The table lists ionisation energy and minimum direct gap for 14 films with (11-20) faces. All values were calculated with PBE+D3(BJ) in GPAW. All crystals were relaxed with PBE first.

\begin{tabular}{lrrrr}
\hline
crystal & crystal structure & film & ionisation energy (eV) & minimum direct gap (eV) \\
\hline
Cd3TeSeS(11-20) & P3m1 & 8.8 Å & 5.614 & 1.40 \\
MgZnSe2(11-20) & P3m1 & 4.1 Å & 6.257 & 3.06 \\
GaBAs2(11-20) & R3m & 7.5 Å & 4.892 & 1.04 \\
ZnSiN2(11-20) & R-3m & 5.7 Å & 5.421 & 1.14 \\
ZnCdO2(11-20) & P3m1 & 3.4 Å & 5.869 & 1.56 \\
GaAlP2(11-20) & R3m & 7.8 Å & 5.606 & 1.74 \\
Cd2AsCl(11-20) & P3m1 & 4.5 Å & 5.397 & 2.09 \\
CaClF(11-20) & P6\_3/mmc & 5.9 Å & 6.659 & 4.76 \\
Ga2AsN(11-20) & P3m1 & 7.3 Å & 4.920 & 0.62 \\
Li4CdP2(11-20) & R-3m & 6.6 Å & 4.196 & 1.05 \\
AlGa2SbAs2(11-20) & P3m1 & 8.3 Å & 4.779 & 1.29 \\
AlInP2(11-20) & R3m & 6.1 Å & 5.450 & 0.67 \\
HgCdSe2(11-20) & P3m1 & 4.4 Å & 5.709 & 1.73 \\
CdTe(11-20) & wurtzite & 7.0 Å & 5.463 & 1.82 \\
\hline
\end{tabular}

- Crystals with a larger minimum direct gap mostly have a higher ionisation energy as well.
- Against the trend, Cd2AsCl(11-20) has a larger minimum direct gap than Cd3TeSeS(11-20), 2.09 eV against 1.40 eV, and an ionisation energy that is lower, 5.397 eV against 5.614 eV.
- Averaged over the 4 crystals that contain arsenic, the ionisation energy comes to 4.997 eV. Over the others it comes to 5.624 eV.
- The ionisation energy ranges from 4.196 eV for Li4CdP2(11-20) to 6.659 eV for CaClF(11-20).